Calculations with CP2K 2026.2 at the PBEsol level furnish the density and Fermi velocity of the 12 crystals that contain lanthanum collected in the following table.

\begin{tabular}{lrr}
\hline
crystal & density (g/cm³) & mean Fermi velocity (×10⁵ m/s) \\
\hline
LaGa2 (P6/mmm) & 6.634 & 4.929 \\
LaAlGe (P-6m2) & 5.639 & 3.654 \\
LaInGe (P-6m2) & 6.979 & 5.392 \\
LaMg (CsCl type) & 4.381 & 3.661 \\
LaB2 (I4/mmm) & 4.809 & 5.753 \\
LaHg2 (P6/mmm) & 11.643 & 5.735 \\
LaLuBiAs (R3m) & 8.590 & 6.326 \\
LaSe (rock salt) & 6.516 & 8.313 \\
LaGaGe (P-6m2) & 6.761 & 4.485 \\
LaBi (rock salt) & 8.027 & 6.291 \\
LaIn (CsCl type) & 7.036 & 3.345 \\
LaCdGe (P-6m2) & 7.031 & 4.205 \\
\hline
\end{tabular}

No evident connection between the density and the Fermi velocity emerges from these values.